Computed densities of crystals of space group R-3m that contain sulfur

The densities of 13 crystals of space group R-3m that contain sulfur were determined by PBE calculations in VASP and are presented below. Unlike the other columns, the mean atomic mass is determined by the formula alone and not by the calculations.

| crystal | density (g/cm³) | mean atomic mass (u) |
|---|---|---|
| Tl3S2 | 7.79 | 135.5 |
| Sn2TeS | 5.77 | 99.3 |
| Ge3Te2S | 5.66 | 84.2 |
| In3S2 | 4.28 | 81.7 |
| Ru2S | 9.01 | 78.1 |
| Hf3SnS8 | 5.30 | 75.9 |
| ZrSn2S3 | 4.92 | 70.8 |
| Sr4LiS2 | 2.42 | 60.2 |
| Ga3S2 | 4.61 | 54.7 |
| ZnS | 4.87 | 48.7 |
| V3MoS8 | 3.62 | 42.1 |
| Ca2S3 | 2.39 | 35.3 |
| Mg2S3 | 2.46 | 29.0 |

In general, the mean atomic mass is higher where the density is higher, although the relation is not strict. A counterexample is given by ZrSn2S3 and In3S2. With a density of 4.92 g/cm³, ZrSn2S3 exceeds In3S2 (4.28 g/cm³) in this respect, but its mean atomic mass, 70.8 u, is lower than the 81.7 u found for In3S2. The lower density of In3S2 relative to ZrSn2S3, despite its heavier atoms, follows from the volume per atom: 31.7 Å³ for In3S2 against 23.9 Å³ for ZrSn2S3. Another deviation is found for Ru2S relative to Sn2TeS. Despite a higher density (9.01 g/cm³ versus 5.77 g/cm³), Ru2S has a mean atomic mass of 78.1 u, which is lower than the 99.3 u obtained for Sn2TeS. For Sn2TeS the volume per atom is 28.6 Å³, whereas for Ru2S it is 14.4 Å³. This difference outweighs the heavier atoms of Sn2TeS, which is consequently the less dense crystal. For Ga3S2 4.61 g/cm³, In3S2 4.28 g/cm³, Tl3S2 7.79 g/cm³, the density follows no single direction across the steps down the group.